This table holds the Young's modulus, volume per atom and bulk modulus of 13 crystals that contain silicon, calculated with PBEsol in the unnamed plane-wave code.

\begin{tabular}{lrrrr}
\hline
crystal & structure & Young's modulus (GPa) & volume per atom (Å³) & bulk modulus (GPa) \\
\hline
La2InSi & Amm2 & 71.8 & 28.17 & 59.0 \\
AlAgSiTeSe3 & P1 & 50.3 & 25.26 & 36.7 \\
SiPb & NiAs type & 50.5 & 24.27 & 57.1 \\
Si2Sn & Imma & 95.5 & 24.26 & 70.2 \\
ThSi & Pnma & 110.7 & 23.53 & 102.0 \\
Si5Ge3SnC3 & Pm & 153.0 & 16.21 & 103.4 \\
HfMoSi & P-62m & 246.0 & 16.13 & 195.9 \\
ZrTa2MoSi2 & Fmm2 & 279.2 & 16.08 & 204.9 \\
W2Si3Ge & Cmmm & 438.5 & 13.74 & 222.1 \\
Ni2Pd2SiGe & P4mm & 183.5 & 12.85 & 196.2 \\
V5Si & Cmmm & 170.4 & 12.76 & 203.5 \\
TaMo2SiC4 & P3m1 & 158.9 & 12.31 & 219.4 \\
Si3Ge2SnN8 & C2/m & 451.0 & 9.64 & 254.7 \\
\hline
\end{tabular}

As a rule in this table, a higher bulk modulus goes together with a smaller volume per atom. An exception is ZrTa2MoSi2: its bulk modulus is higher than that of Ni2Pd2SiGe (204.9 GPa against 196.2 GPa), yet its volume per atom is larger (16.08 Å³ against 12.85 Å³). Among the entries, 4 crystals contain germanium. Their mean volume per atom is 13.11 Å³, while the others average 20.31 Å³.